Table of lattice parameter a, elastic constant C13, elastic constant C33 and Debye temperature for crystals of space group P6_3mc that contain carbon

The table lists lattice parameter a, elastic constant C13, elastic constant C33 and Debye temperature for 10 crystals of space group P6_3mc that contain carbon. All values were calculated with MACE-MPA-0 in MACE 0.3.16.

| crystal | a (Å) | C13 (GPa) | C33 (GPa) | elastic Debye temperature (K) |
|---|---|---|---|---|
| AlInCO | 3.352 | 93.6 | 305.2 | 495.34 |
| HfSiC2 | 3.342 | 113.3 | 303.8 | 273.78 |
| MoSiC2 | 3.064 | 113.6 | 303.2 | 599.83 |
| TiMoSiC | 3.014 | 114.5 | 193.1 | 566.08 |
| VGaC2 | 3.266 | 117.0 | 238.6 | 512.06 |
| TaCrAlC | 3.021 | 119.7 | 351.0 | 514.71 |
| TiAlMoC | 3.032 | 120.9 | 329.3 | 602.86 |
| NbAlWC | 3.091 | 121.9 | 254.1 | 441.75 |
| CrAlMoC | 2.935 | 124.5 | 339.6 | 565.57 |
| CrAlWC | 2.965 | 139.8 | 378.9 | 487.42 |

The lattice parameter a of AlInCO is 3.352 Å, the largest here. The lattice parameter a of CrAlMoC is 2.935 Å, the smallest here. There is a tendency here. Crystals with a higher elastic constant C13 usually have a smaller lattice parameter a. Compare NbAlWC with TiMoSiC. NbAlWC has the higher elastic constant C13 (121.9 GPa against 114.5 GPa), but its lattice parameter a is larger (3.091 Å against 3.014 Å). The 3 crystals that contain chromium have a mean lattice parameter a of 2.974 Å. The others have a mean lattice parameter a of 3.166 Å.